For 10 crystals of space group I-4, the minimum direct gap and lattice parameter a were calculated with SCAN in VASP 6.6.1 and collected in the table below. The column of mean atomic masses was obtained from the formulas, not from the calculations.

```
crystal    minimum direct gap (eV)   a (Å)  mean atomic mass (u)
BeSO4                        8.067  4.4786                  17.5
Sc2AlGaN4                    3.289  4.6965                  30.3
YScGa2N4                     3.103  4.8662                  41.2
YGa2InN4                     1.871  4.8854                  49.9
AlPO4                        6.448  4.9882                  20.3
AlPS4                        3.073  5.5771                  31.0
Al2CdS4                      3.453  5.5784                  42.1
Ga2CdS4                      2.685  5.5842                  54.3
Sc2CdS4                      3.082  5.6781                  47.2
AlPSe4                       2.048  5.8894                  62.3
```

Crystals with a larger minimum direct gap tended to have a lower mean atomic mass. Not every crystal followed this tendency. Al2CdS4, with a minimum direct gap of 3.453 eV, had a larger minimum direct gap than AlPS4 (3.073 eV), yet its mean atomic mass of 42.1 u was higher than the 31.0 u of AlPS4. In the series AlPO4 6.448 eV, AlPS4 3.073 eV, AlPSe4 2.048 eV, each replacement by the next element down the same group lowered the minimum direct gap. BeSO4 showed the largest minimum direct gap in the table (8.067 eV), while the smallest minimum direct gap, 1.871 eV, was found for YGa2InN4.